Computed distance to the site's neighbours and change in volume per atom of point defects in crystals that contain copper

We report the distance to the site's neighbours and change in volume per atom of 11 point defects in crystals that contain copper. Each value was calculated with PBEsol, as implemented in SIESTA 5.4.2.

```
crystal,crystal structure,defect,mean distance to neighbours (Å),change in volume (%)
CuAuSn2,P3m1,16.7% Bi,2.845,2.6
ZnCuAgSnTe4,I-4,"Ga-doped, cell of 40 atoms",2.682,0.6
In2Cu2Se3S,C2,16.7% As,2.479,-0.5
BaCu2S2,I4/mmm,"La-doped, cell of 25 atoms",3.123,-2.4
ZnCuO2,P3m1,11.1% Bi,2.256,3.6
CuInS2,I-42d,25% Cd,2.534,6.6
Al2CuAg,Pmm2,25% In,2.871,4.0
Cu2ZnSnSe4,I-42m,"Sb-doped, cell of 32 atoms",2.711,0.5
TlCu2Te2,I4/mmm,10% Ni,2.636,-0.8
GaCuHg2S4,I-4,25% Ag,2.492,-1.7
Cu2ZnSnS4,I-4,"Ti-doped, cell of 40 atoms",2.298,-1.2
```

Ordering the crystals by distance to the site's neighbours does not produce a recognizable trend in the change in volume per atom. Of the crystals in the table, CuInS2 with 25% Cd has the largest change in volume per atom (6.6 %) and La-doped BaCu2S2 the smallest change in volume per atom (-2.4 %).